Here are 10 crystals of four elements with their band gap and effective hole mass. The values were calculated with PBE, using CP2K 2026.2. Before these calculations, the structures were relaxed with PBEsol, which is a different method from the one used for the values here.

```
crystal,band gap (eV),hole mass (mₑ)
RbYCdAs2 (Cmc2_1),0.8,0.4
RbY2CuS4 (Cmcm),0.9,0.7
TaSbO4F2 (I-42m),1.7,3.8
YGa2InO6 (R3),2.4,1.8
ZrTiGe2O6 (R3m),2.4,1.4
AlGa2InO6 (R3),2.7,1.6
ScTaPb2O6 (Imm2),2.8,0.5
Al3Ga2BN6 (P31m),3.4,0.6
Y2TaNbO8 (P2),3.6,1.8
LaYAl2O6 (I-42m),3.6,1.1
```

The effective hole mass is largest for TaSbO4F2 (3.8 mₑ) and smallest for RbYCdAs2 (0.4 mₑ). Knowing the band gap of a crystal here tells you little about its effective hole mass. Averaged over the 7 crystals that contain oxygen, the effective hole mass is 1.7 mₑ. For the remaining crystals the mean is 0.6 mₑ.

Band gaps calculated with PBE are usually smaller than measured ones.